Values of densities of states near the Fermi level were computed with r2SCAN in VASP for 13 crystals of space group Cmmm. They are listed below. The crystal structures had been relaxed with PBEsol before these calculations. The mean atomic mass given in the table is obtained from the formula, not from the calculations.

| crystal | mean atomic mass (u) | DOS within 0.2 eV of the Fermi level (states/eV per atom) |
|---|---|---|
| Al4RuMo | 51 | 0.863 |
| NiCu3 | 62 | 0.470 |
| NbMo5 | 95 | 0.507 |
| HfMoSe4 | 98 | 0.748 |
| Zr2W | 122 | 1.248 |
| Nb2V2CN3 | 43 | 0.547 |
| Al4CuRh | 46 | 0.365 |
| LuMgScGe2 | 78 | 0.252 |
| Al2NiRu | 53 | 0.222 |
| ZrHfCo4Si4 | 62 | 0.435 |
| ZrNbNi4Si4 | 53 | 0.567 |
| Hf2AlB2 | 81 | 0.271 |
| Ag3Pt | 130 | 0.306 |

The highest density of states near the Fermi level in the table is that of Zr2W, 1.248 states/eV per atom, and the lowest is that of Al2NiRu, 0.222 states/eV per atom. No clear relation between the mean atomic mass and the density of states near the Fermi level can be seen in this table. Separating the 3 crystals that contain zirconium from the others gives mean densities of states near the Fermi level of 0.750 states/eV per atom and 0.455 states/eV per atom, respectively.